## Mean nearest-neighbour distance, density of states near the Fermi level and density across crystals that contain selenium

The table covers 10 crystals that contain selenium. Each row gives the mean nearest-neighbour distance, density of states near the Fermi level and density as calculated with HSE06 in the unnamed plane-wave code.

| crystal | structure | mean nearest-neighbour distance (Å) | DOS within 0.2 eV of the Fermi level (states/eV per atom) | density (g/cm³) |
|---|---|---|---|---|
| P2SeO2 | I4/mmm | 2.17 | 0.074 | 4.7 |
| FeCu3Se2S2 | Cmm2 | 2.30 | 0.293 | 4.7 |
| CoNiSe2 | R-3m | 2.33 | 0.058 | 6.0 |
| Ta2Se5 | Cmmm | 2.50 | 0.489 | 6.4 |
| PdTeSe | P3m1 | 2.60 | 0.304 | 7.9 |
| HfSe | WC type | 2.71 | 0.066 | 11.1 |
| ZrSe | WC type | 2.73 | 0.072 | 7.2 |
| HgSn2Te2Se | I4/mmm | 2.81 | 0.124 | 7.2 |
| CdSnSe2 | P4/mmm | 2.92 | 0.161 | 6.5 |
| PbSe | CsCl type | 3.25 | 0.229 | 9.0 |

The extremes of the mean nearest-neighbour distance are PbSe at 3.25 Å and P2SeO2 at 2.17 Å. There is a tendency for the density to be higher where the mean nearest-neighbour distance is larger.

The trend breaks for CdSnSe2 and PdTeSe. Although CdSnSe2 has the larger mean nearest-neighbour distance of the two (2.92 Å and 2.60 Å), its density is lower, at 6.5 g/cm³ against 7.9 g/cm³. Compare HfSe and ZrSe: almost equal in mean nearest-neighbour distance (2.71 Å vs. 2.73 Å), yet the density differs clearly (11.1 g/cm³ vs. 7.2 g/cm³).